The table lists elastic constant C13 and longitudinal speed of sound for 15 crystals that contain germanium. All values were calculated with MACE-MPA-0 in MACE.

| crystal | C13 (GPa) | longitudinal speed of sound (km/s) |
|---|---|---|
| SiGeSn2O8 (I-4) | 131.9 | 6.4 |
| HfGeO4 (R-3m) | 189.0 | 6.1 |
| TaWSi2Ge2 (P4mm) | 87.2 | 5.7 |
| Mg4HfGeO8 (P3m1) | 55.3 | 5.5 |
| Zr4NiPt3Ge4 (R3m) | 116.4 | 5.1 |
| InCo4Ge3 (R3) | 90.8 | 5.0 |
| MnIrGe2 (P6/mmm) | 69.0 | 4.8 |
| PbGeO3 (R32) | 90.8 | 4.6 |
| Al4GeSb2Te (I-42m) | 41.5 | 4.6 |
| GeO2 (P3_121) | 26.8 | 4.3 |
| SrGaGeH (P3m1) | 24.6 | 4.2 |
| GeSn2C (P3m1) | 50.8 | 4.0 |
| SrSi2Ge2 (P-3m1) | 30.3 | 3.9 |
| Ge2PbC (R3m) | 32.3 | 3.5 |
| GePb2C (P-4m2) | 47.5 | 3.1 |

The highest elastic constant C13 in the table belongs to HfGeO4. The lowest belongs to SrGaGeH. As a rule, a higher elastic constant C13 comes with a higher longitudinal speed of sound. The rule is not strict. GePb2C and GeO2 are one exception. The elastic constant C13 of GePb2C is higher (47.5 GPa against 26.8 GPa). But its longitudinal speed of sound is lower (3.1 km/s against 4.3 km/s).